The formation energy, density of states near the Fermi level and maximum atomic spin moment in the following table were computed in VASP 6.6.1 with PBEsol, for 15 crystals that contain platinum.

\begin{tabular}{lrrr}
\hline
crystal & formation energy (eV/atom) & DOS within 0.2 eV of the Fermi level (states/eV per atom) & max. spin moment of an atom (μB) \\
\hline
Mn2NiPt (Pmmm) & -0.08 & 0.59 & 3.62 \\
Mn3Ni2Pt (Cmmm) & -0.04 & 0.65 & 3.54 \\
Mn4Co3Pt (P4/mmm) & -0.03 & 0.76 & 3.29 \\
MnAl2FePt4 (R-3m) & -0.58 & 0.78 & 3.71 \\
MnFePd3Pt3 (Amm2) & -0.21 & 0.78 & 3.74 \\
MnFePd3Pt3 (P2/m) & -0.21 & 0.79 & 3.73 \\
Fe2Co3Pt (Cmmm) & 0.00 & 0.86 & 2.73 \\
Fe2Ni2CuPt3 (Pmmm) & -0.12 & 0.89 & 3.03 \\
Zr2FePt3 (R-3m) & -0.74 & 1.03 & 2.32 \\
Co2PtRh (P3m1) & 0.06 & 1.12 & 1.91 \\
FeCoPt (I4mm) & -0.05 & 1.14 & 2.72 \\
Co4PtGe (P-6m2) & 0.00 & 1.18 & 1.59 \\
Co2Ni2Pt (R-3m) & 0.06 & 1.23 & 1.77 \\
FeCo2Pt (C2/m) & 0.09 & 1.24 & 2.70 \\
CoPt2Rh (C2/m) & 0.01 & 1.43 & 1.93 \\
\hline
\end{tabular}

Looking down the columns, the crystals with the higher density of states near the Fermi level usually have the smaller maximum atomic spin moment. MnFePd3Pt3 (Amm2) and Mn2NiPt go against this. The density of states near the Fermi level of MnFePd3Pt3 (Amm2) is higher (0.78 states/eV per atom against 0.59 states/eV per atom), but its maximum atomic spin moment is larger than that of Mn2NiPt (3.74 μB against 3.62 μB). If you separate the 6 crystals that contain manganese from the others, the mean maximum atomic spin moment comes to 3.60 μB for them and 2.30 μB for the rest. The smallest maximum atomic spin moment belongs to Co4PtGe, at 1.59 μB. The largest belongs to MnFePd3Pt3 (Amm2), at 3.74 μB. Co2Ni2Pt and FeCo2Pt have nearly the same density of states near the Fermi level (1.23 states/eV per atom and 1.24 states/eV per atom), but clearly different maximum atomic spin moments: 1.77 μB against 2.70 μB.